**Calculated effective electron mass, band gap and density for crystals that contain selenium**

In this exercise we look at 19 crystals that contain selenium. Their effective electron mass, band gap and density were calculated with r2SCAN+rVV10, using VASP, and are listed in the table. Unlike the other columns, the mean atomic mass is not calculated but taken from the formula.

```
crystal            mean atomic mass (u)  electron mass (mₑ)  band gap (eV)  density (g/cm³)
Cs2SeCl6 (Fm-3m)                     62               0.593          2.710            3.489
MgZn2CdSeS3 (Cm)                     55               0.193          2.283            4.131
MgSnSe2 (P4/nmm)                     75               0.478          0.474            4.331
LiInSe2 (Pna2_1)                     70               0.248          2.158            4.466
Sc2Se3 (R-3m)                        65               0.628          1.510            4.476
BeCdSeS (P3m1)                       58               0.190          1.489            4.637
GeSn2Se3S3 (Cm)                      71               0.377          0.789            5.035
ZrSnSe3S (P3m1)                      80               0.434          0.862            5.233
Zn4CdSe5 (R3m)                       77               0.116          1.366            5.408
ScSbTeSe2 (R3m)                      90               0.606          0.895            5.490
Ge4Sn4Se7S (P1)                      84               0.295          1.062            5.564
Sn4TeSeS2 (Pm)                       93               0.275          0.488            5.623
As2Te2Se (R-3m)                      97               0.099          0.584            6.016
Sn3Sb6Te7Se5 (P1)                   113               0.176          0.353            6.167
NaTlSe2 (R-3m)                       96               0.320          0.368            6.413
WMoSe2S2 (Cm)                        84               0.580          0.961            7.140
HfSe2 (CdI2 type)                   112               0.491          0.809            7.391
W3Te4Se2 (P3m1)                     136               0.426          0.427            9.087
W4Te7Se (P3m1)                      142               0.481          0.610            9.397
```

For the density, the extremes are W4Te7Se at 9.397 g/cm³ and Cs2SeCl6 at 3.489 g/cm³. In most cases, a crystal with a higher mean atomic mass also has a higher density. Compare MgSnSe2 with BeCdSeS. The mean atomic mass of MgSnSe2 is higher (75 u against 58 u), while its density is lower (4.331 g/cm³ against 4.637 g/cm³). Density is mean atomic mass over volume per atom. So even though MgSnSe2 has heavier atoms than BeCdSeS, their larger volume, 28.8 Å³ per atom against 20.8 Å³, makes it the less dense of the two. A second exception involves As2Te2Se and WMoSe2S2. As2Te2Se has the higher mean atomic mass (97 u against 84 u), yet its density of 6.016 g/cm³ is lower than the 7.140 g/cm³ found for WMoSe2S2. In this pair the less dense crystal is As2Te2Se, despite its heavier atoms. Each atom takes up more room (26.7 Å³ against 19.5 Å³ for WMoSe2S2), and because density is mean atomic mass divided by volume per atom, that explains the result. Grouping the crystals helps here: the 3 that contain tungsten have a mean density of 8.541 g/cm³, the rest a mean of 5.242 g/cm³.